## Minimum direct gap and mean nearest-neighbour distance for a set of films that contain arsenic

Here you find 12 films that contain arsenic. For each of them, the minimum direct gap and mean nearest-neighbour distance were calculated with PBE in VASP, and the table shows the results.

```json
[
  {"crystal": "Al2In3Sb3As2(100)", "crystal structure": "Imm2", "film": "6.7 Å", "minimum direct gap (eV)": 0.57, "mean nearest-neighbour distance (Å)": 2.67},
  {"crystal": "Ga2In3As5(100)", "crystal structure": "I-4m2", "film": "8.5 Å", "minimum direct gap (eV)": 0.79, "mean nearest-neighbour distance (Å)": 2.57},
  {"crystal": "In5AsP4(100)", "crystal structure": "Imm2", "film": "8.5 Å", "minimum direct gap (eV)": 1.12, "mean nearest-neighbour distance (Å)": 2.56},
  {"crystal": "Al3Ga3Sb3As2P(10-10)", "crystal structure": "P31m", "film": "6.3 Å", "minimum direct gap (eV)": 0.82, "mean nearest-neighbour distance (Å)": 2.50},
  {"crystal": "Al3Ga2As5(100)", "crystal structure": "Imm2", "film": "6.1 Å", "minimum direct gap (eV)": 0.63, "mean nearest-neighbour distance (Å)": 2.47},
  {"crystal": "Ga4InAs5(100)", "crystal structure": "Imm2", "film": "4.1 Å", "minimum direct gap (eV)": 1.63, "mean nearest-neighbour distance (Å)": 2.45},
  {"crystal": "AlGa2As2P(11-20)", "crystal structure": "P3m1", "film": "6.0 Å", "minimum direct gap (eV)": 0.63, "mean nearest-neighbour distance (Å)": 2.42},
  {"crystal": "Ga6AsP5(100)", "crystal structure": "C2", "film": "11.8 Å", "minimum direct gap (eV)": 1.12, "mean nearest-neighbour distance (Å)": 2.37},
  {"crystal": "Al2Ga3AsP4(100)", "crystal structure": "Imm2", "film": "5.9 Å", "minimum direct gap (eV)": 0.79, "mean nearest-neighbour distance (Å)": 2.37},
  {"crystal": "AlGaAsN(11-20)", "crystal structure": "R3m", "film": "3.6 Å", "minimum direct gap (eV)": 2.22, "mean nearest-neighbour distance (Å)": 1.98},
  {"crystal": "RbAsF6(11-20)", "crystal structure": "R-3", "film": "7.8 Å", "minimum direct gap (eV)": 5.15, "mean nearest-neighbour distance (Å)": 1.93},
  {"crystal": "B3AsN2(100)", "crystal structure": "Imm2", "film": "5.7 Å", "minimum direct gap (eV)": 2.88, "mean nearest-neighbour distance (Å)": 1.53}
]
```

In most cases, the crystals whose minimum direct gap is larger are those whose mean nearest-neighbour distance is smaller. One exception is In5AsP4(100), whose minimum direct gap of 1.12 eV is larger than the 0.63 eV of AlGa2As2P(11-20), whilst its mean nearest-neighbour distance, 2.56 Å, is larger than 2.42 Å.